### Volume per atom and density of crystals of three elements

Calculations with LDA in CP2K gave the volume per atom and density of 11 crystals of three elements shown in the table. Mean atomic masses are obtained from the formulas and are independent of the calculations.

```
crystal       structure  volume per atom (Å³)  mean atomic mass (u)  density (g/cm³)
LaSbTe4           P-6m2                33.676                   129            6.337
Rb2SnI6           Fm-3m                39.977                   117            4.851
In2Ge2Te5         P-3m1                27.954                   113            6.685
Fe2TeSe3             Pm                16.931                    79            7.784
VFeSb      half-Heusler                15.321                    76            8.257
RbLaSi4          C222_1                22.685                    56            4.108
KNa2Sb          Heusler                26.787                    52            3.205
Zn2SnO4            Imma                11.268                    45            6.599
ZnAl2S4          spinel                17.300                    35            3.395
B2AsP             P-4m2                12.232                    32            4.328
TiMnO3             Imma                10.001                    30            5.008
```

Among the crystals listed, volume per atom is largest for Rb2SnI6 and smallest for TiMnO3, with 39.977 Å³ and 10.001 Å³ respectively. Crystals with a larger volume per atom tend to have a higher mean atomic mass. One exception: volume per atom is 26.787 Å³ for KNa2Sb and 16.931 Å³ for Fe2TeSe3, while mean atomic mass is 52 u for KNa2Sb and 79 u for Fe2TeSe3, so the mean atomic mass of KNa2Sb is lower despite its larger volume per atom.